The table below lists the ionisation energy, minimum direct gap and electron affinity of 14 films that contain tellurium, all calculated with HSE03 in VASP 6.6.1. The structures used here were relaxed beforehand with a different method, PBEsol.

```
crystal            crystal structure    film  ionisation energy (eV)  minimum direct gap (eV)  electron affinity (eV)
Ge2SnTe3(010)                     Cm   8.5 Å                   4.687                      0.8                    3.88
HgTe(10-10)                 wurtzite   4.0 Å                   5.306                      1.4                    3.86
Te2Se(100)                        C2  14.4 Å                   4.918                      0.8                    4.11
ScAlTeC(11-20)                   R3m  15.2 Å                   4.790                      1.0                    3.85
Pb2TeS(110)                   P4/mmm  12.6 Å                   4.594                      0.8                    3.77
GeSnTe2(010)                      Cm   6.4 Å                   4.638                      0.7                    4.16
PbTe(110)                  rock salt   9.1 Å                   4.932                      1.2                    3.75
CdTe(10-10)                 wurtzite  15.9 Å                   5.595                      1.8                    3.81
Hg3Te2Se(100)                  I-4m2   4.5 Å                   5.362                      1.6                    3.80
Zn2TeS(11-20)                   P3m1   4.0 Å                   6.337                      3.7                    2.64
GeSnTeSe(11-20)                  R3m   4.2 Å                   4.880                      1.2                    3.75
Zn5TeSe2S2(100)                 Imm2   4.0 Å                   5.571                      2.6                    2.96
Pb5TeSe2S2(11-20)               R-3m   4.3 Å                   5.001                      1.9                    3.14
MgZnHgTe3(100)                  Imm2  11.2 Å                   5.562                      1.8                    3.77
```

- Next, compare minimum direct gap and ionisation energy. In this table, a larger minimum direct gap usually goes along with a higher ionisation energy.
- Not every pair follows it. Compare ScAlTeC(11-20) and Te2Se(100): the minimum direct gap of ScAlTeC(11-20) is 1.0 eV, that of Te2Se(100) is 0.8 eV, but for the ionisation energy we find 4.790 eV for ScAlTeC(11-20) and 4.918 eV for Te2Se(100), so the ionisation energy of ScAlTeC(11-20) is lower.
- Of the crystals listed, 3 contain zinc. Their mean minimum direct gap is 2.7 eV, while the others have a mean of 1.2 eV.
- The largest minimum direct gap belongs to Zn2TeS(11-20), at 3.7 eV. At the other end sits GeSnTe2(010), whose minimum direct gap of 0.7 eV is the smallest in the table.